## Crystals of the Cu3Au type, Debye temperature and elastic constant C11

Below are Debye temperature and elastic constant C11 for 9 crystals of the Cu3Au type. The values were computed with PET-OMat-S, using UPET.

| crystal | elastic Debye temperature (K) | C11 (GPa) |
|---|---|---|
| PtRu3 | 479.10 | 461 |
| Ni3Si | 562.71 | 319 |
| ZrRu3 | 368.17 | 289 |
| MnAl3 | 535.03 | 174 |
| YGa3 | 277.98 | 106 |
| LiAl3 | 488.63 | 99 |
| InAg3 | 142.84 | 78 |
| YIn3 | 181.05 | 68 |
| YTl3 | 138.10 | 62 |

The table shows a tendency toward a higher Debye temperature in crystals with a higher elastic constant C11. The tendency does not hold for PtRu3 and MnAl3. Although the elastic constant C11 of PtRu3 (461 GPa) is higher than that of MnAl3 (174 GPa), its Debye temperature (479.10 K) is lower than that of MnAl3 (535.03 K).